The table below lists the maximum atomic spin moments of 7 crystals that contain lithium, calculated with PBE+U in Quantum ESPRESSO. All structures were first relaxed using PBE, and the present calculations were performed on these relaxed structures. The mean atomic mass is determined by the formula of each crystal and is therefore independent of the calculations.

| crystal | structure | mean atomic mass (u) | max. spin moment of an atom (μB) |
|---|---|---|---|
| LiMnO2 | P-1 | 23 | 3.32 |
| Li2Mn3NiO8 | R-3m | 26 | 2.84 |
| Li2MnF6 | P4_2/mnm | 20 | 2.56 |
| Li2MoF6 | P4_2/mnm | 25 | 1.08 |
| Li2CuW2O8 | P-1 | 44 | 0.72 |
| Li2CuWMoO8 | P1 | 37 | 0.71 |
| Li2CuMo2O8 | P-1 | 31 | 0.70 |

The data suggest an inverse tendency: where the maximum atomic spin moment is larger, the mean atomic mass is usually lower. An exception is Li2CuW2O8. Its maximum atomic spin moment (0.72 μB) is larger than that of Li2CuMo2O8 (0.70 μB), yet its mean atomic mass, 44 u, is higher than the 31 u of Li2CuMo2O8. LiMnO2 shows the largest maximum atomic spin moment in the set, 3.32 μB, while the smallest maximum atomic spin moment, 0.70 μB, is found for Li2CuMo2O8.